The table lists 9 crystals of space group P-6. For each, it gives the lattice parameter a and maximum atomic spin moment. All values were calculated with PBE in the unnamed plane-wave code.

```
crystal       a (Å)  max. spin moment of an atom (μB)
Ti3Co3Si2Ge  6.0924                               0.1
Ti3Co3SiGe2  6.1088                               0.2
Mn3Ni3AsP2   5.9584                               2.4
Mn3Ni3SbP2   6.1238                               2.4
Mn3Ni3GeP2   5.9751                               2.6
Mn3Cu3SbP2   6.3408                               2.8
Mn3Ni3BiP2   6.2009                               2.8
Mn3Co3SbAsP  6.1629                               2.9
Mn3Pt3SbP2   6.5844                               3.6
```

There is a trend here. Where the lattice parameter a is larger, the maximum atomic spin moment is mostly larger as well. An exception is Ti3Co3Si2Ge compared with Mn3Ni3AsP2. Its lattice parameter a is larger: 6.0924 Å versus 5.9584 Å. Its maximum atomic spin moment is smaller: 0.1 μB versus 2.4 μB. Group the crystals by whether they contain antimony. The 4 that do average 6.3030 Å in lattice parameter a. The others average 6.0671 Å. A similar lattice parameter a does not mean a similar maximum atomic spin moment. Ti3Co3SiGe2 has 6.1088 Å and Mn3Ni3SbP2 has 6.1238 Å. Yet their maximum atomic spin moment values are 0.2 μB and 2.4 μB.